For 14 crystals that contain oxygen, the table shows formation energy and minimum direct gap. These are results of PBE calculations run in SIESTA.

<table>
<tr><th>crystal</th><th>formation energy (eV/atom)</th><th>minimum direct gap (eV)</th></tr>
<tr><td>ZrHf2SiO8 (Cmm2)</td><td>−3.17</td><td>2.5</td></tr>
<tr><td>RbCa2Nb3O10 (P4/mmm)</td><td>−2.86</td><td>2.0</td></tr>
<tr><td>CdSiO3 (Pmn2_1)</td><td>−1.75</td><td>1.7</td></tr>
<tr><td>TaAlO4 (I4_1/a)</td><td>−2.87</td><td>3.5</td></tr>
<tr><td>Li2GeO3 (Cmc2_1)</td><td>−1.93</td><td>3.4</td></tr>
<tr><td>LuTaO4 (I-4m2)</td><td>−3.22</td><td>2.9</td></tr>
<tr><td>NaCa2Nb3O10 (P4/mmm)</td><td>−2.79</td><td>2.0</td></tr>
<tr><td>Cs3K3Br2O2 (Fmmm)</td><td>−1.51</td><td>0.5</td></tr>
<tr><td>Li2Si2O5 (Ccc2)</td><td>−2.61</td><td>5.2</td></tr>
<tr><td>KScSn2O6 (Amm2)</td><td>−1.86</td><td>1.4</td></tr>
<tr><td>NbAlPb2O6 (P4/mmm)</td><td>−2.19</td><td>0.9</td></tr>
<tr><td>ScTaO4 (P-4m2)</td><td>−3.13</td><td>2.9</td></tr>
<tr><td>ZnIn2SiO6 (R-3)</td><td>−1.76</td><td>1.6</td></tr>
<tr><td>MgSnO2 (R3m)</td><td>−1.79</td><td>0.6</td></tr>
</table>

As a rule, though with exceptions, a crystal with a larger minimum direct gap here has a lower formation energy. Not every pair follows the tendency. Li2Si2O5 has a larger minimum direct gap than ZrHf2SiO8 (5.2 eV and 2.5 eV), but its formation energy is higher (−2.61 eV/atom and −3.17 eV/atom). The minimum direct gap ranges from 0.5 eV for Cs3K3Br2O2 to 5.2 eV for Li2Si2O5.